### Calculated density and lattice parameter a for crystals with the cubic Laves structure

Calculations with PBE in VASP gave the density and lattice parameter a for 14 crystals with the cubic Laves structure, which are tabulated below. The column for mean atomic mass followed from the composition alone and did not depend on the calculations.

```
crystal  density (g/cm³)  mean atomic mass (u)  a (Å)
Ca2O                 1.8                 32.05   8.83
Li2Y                 2.4                 34.26   8.28
Ca2S                 2.0                 37.41   9.06
K2Ti                 1.8                 42.02   9.82
Ca2Se                2.7                 53.04   9.17
HfN2                11.0                 68.83   6.29
TmP2                 7.2                 76.96   7.53
In2Fe                6.8                 95.16   8.24
Zn2W                12.4                104.87   6.95
MoTe2                7.8                117.05   8.41
W2C                 13.0                126.56   7.30
TlRh2               12.8                136.73   7.52
Pt2Rh               16.6                164.36   7.33
PtW2                18.6                187.59   7.38
```

In general, a higher density went together with a smaller lattice parameter a, although not in every case. The tendency did not hold for PtW2 compared with HfN2: with a higher density (18.6 g/cm³ against 11.0 g/cm³), PtW2 had a larger lattice parameter a, 7.38 Å against 6.29 Å.